# Computed volume per atom, Young's modulus and Poisson's ratio of crystals of two elements

Below are volume per atom, Young's modulus and Poisson's ratio of 10 crystals of two elements. They come from PBE calculations run in VASP 6.6.1.

| crystal | structure | volume per atom (Å³) | Young's modulus (GPa) | Poisson's ratio |
|---|---|---|---|---|
| HgF2 | fluorite | 15.040 | 34.1 | 0.435 |
| ScSb | P6_3/mmc | 31.724 | 31.6 | 0.393 |
| HfAg3 | Cu3Au type | 19.036 | 66.0 | 0.393 |
| AlPd | CsCl type | 14.558 | 138.7 | 0.351 |
| TiO2 | fluorite | 9.420 | 222.2 | 0.350 |
| Ba2S3 | I4_1md | 30.011 | 33.3 | 0.331 |
| TaAl | Cmmm | 16.806 | 170.4 | 0.320 |
| TaCo3 | Cu3Au type | 11.998 | 348.7 | 0.265 |
| EuO | rock salt | 16.163 | 157.4 | 0.234 |
| PrMg3 | Fm-3m | 25.392 | 66.8 | 0.218 |

ScSb has the largest volume per atom in the table, at 31.724 Å³. TiO2 has the smallest, at 9.420 Å³. The Young's modulus and the volume per atom tend to move in opposite directions. One exception involves TaAl and HgF2. Of the two, TaAl has the higher Young's modulus, 170.4 GPa to 34.1 GPa. Its volume per atom, at 16.806 Å³, is larger than the 15.040 Å³ of HgF2.